**Table: distance to the site's neighbours and change in volume per atom of aluminium-doped crystals**

Calculations with SevenNet-0 in SevenNet gave the distance to the site's neighbours and change in volume per atom listed here. The table holds 20 aluminium-doped crystals.

| crystal | crystal structure | defect | mean distance to neighbours (Å) | change in volume (%) |
|---|---|---|---|---|
| Zn3Cd3Se2S4 | P3m1 | Al-doped, cell of 36 atoms | 2.324 | 0.5 |
| YSc5N6 | P-3m1 | Al-doped, cell of 36 atoms | 2.186 | -1.4 |
| SiGe | Cm | Al-doped, cell of 36 atoms | 2.465 | 0.6 |
| CoNi3Si4 | Pm | Al-doped, +2% biaxial strain in the (100) plane, cell of 32 atoms | 2.569 | 1.3 |
| MgZnF4 | P-42_1m | Al-doped, cell of 24 atoms | 1.856 | -2.5 |
| Ti | hcp | Al-doped, cell of 36 atoms | 2.885 | -0.6 |
| Os | hcp | Al-doped, cell of 36 atoms | 2.748 | -0.4 |
| Si7C | Amm2 | Al-doped, cell of 32 atoms | 2.347 | 0.7 |
| InAs | zinc blende | Al-doped, cell of 32 atoms | 2.508 | -1.4 |
| CaMgFeH6 | F-43m | Al-doped, cell of 36 atoms | 1.698 | 5.4 |
| CuS | P4_2/mmc | Al-doped, cell of 32 atoms | 2.317 | 0.2 |
| InCuO2 | R-3m | Al-doped, cell of 28 atoms | 1.964 | -4.1 |
| YRu2Si2 | I4/mmm | Al-doped, cell of 25 atoms | 2.493 | 0.9 |
| InCo3SnS2 | R-3m | Al-doped, cell of 28 atoms | 2.611 | -1.4 |
| SiO2 | I-42d | Al-doped, +1% biaxial strain in the (001) plane, cell of 24 atoms | 1.744 | 2.3 |
| Si5Sn3 | R3m | Al-doped, cell of 32 atoms | 2.542 | -1.1 |
| HfSiO4 | F-43m | Al-doped, cell of 24 atoms | 1.764 | -3.5 |
| CoPtO2 | R-3m | Al-doped, cell of 28 atoms | 1.851 | -0.8 |
| ZrHfGe2O8 | I-4m2 | Al-doped, cell of 36 atoms | 1.766 | -0.1 |
| Si3C5 | P-43m | Al-doped, cell of 64 atoms | 1.830 | 1.5 |

There is no clear link between distance to the site's neighbours and change in volume per atom in these data. The largest change in volume per atom in the table belongs to Al-doped CaMgFeH6. The smallest belongs to Al-doped InCuO2. Consider the 3 crystals that contain indium. On average their change in volume per atom is -2.3 %. The remaining crystals average 0.2 %. The distance to the site's neighbours of Al-doped SiO2 is 1.744 Å. For Al-doped HfSiO4, it is 1.764 Å, nearly the same. But the change in volume per atom values are 2.3 % and -3.5 %.